A table of crystals that contain tin with their bulk modulus, shear modulus and Debye temperature

Calculations with SevenNet-0+D3(BJ) in SevenNet give the bulk modulus, shear modulus and Debye temperature for the 15 crystals that contain tin in the table below.

```
crystal,structure,bulk modulus (GPa),shear modulus (GPa),elastic Debye temperature (K)
Si6GeSnO16,C2/m,268.7,161,920.3
SiGeSn2O8,Pmmm,214.6,103,623.0
HfSi2SnO8,I-4m2,209.6,95,592.1
Mg2GeSnO6,R3,157.5,76,575.0
NaSn2BiO6,P4/mmm,156.2,77,461.6
MgCdGeSnO6,R3,153.9,58,454.6
Mg4SiSnO8,F-43m,153.6,76,646.2
Cd4SiSnO8,F-43m,136.1,37,338.7
TiNiSn,half-Heusler,126.8,29,259.8
Sr2SnPbO6,C2/m,126.6,49,366.4
Sn3N4,P6_3/m,110.0,28,288.5
SnSiO4,F-43m,103.9,23,358.2
Li2SnO3,Cmc2_1,65.0,28,374.4
Ti2Si3SnO12,P1,18.6,17,312.1
CsSnI3,cubic perovskite,15.7,7,118.5
```

Of all the crystals in the table, Si6GeSnO16 has the highest bulk modulus, 268.7 GPa, and CsSnI3 the lowest, 15.7 GPa. In most of the table, the shear modulus grows with the bulk modulus, so that a higher bulk modulus tends to come with a higher shear modulus. Mg2GeSnO6 and NaSn2BiO6 go against the tendency. Although the bulk modulus of Mg2GeSnO6 is higher (157.5 GPa versus 156.2 GPa), its shear modulus is lower than that of NaSn2BiO6 (76 GPa versus 77 GPa). If we take the 4 crystals that contain germanium, their bulk modulus averages 198.7 GPa. For the rest of the table the average is 111.1 GPa.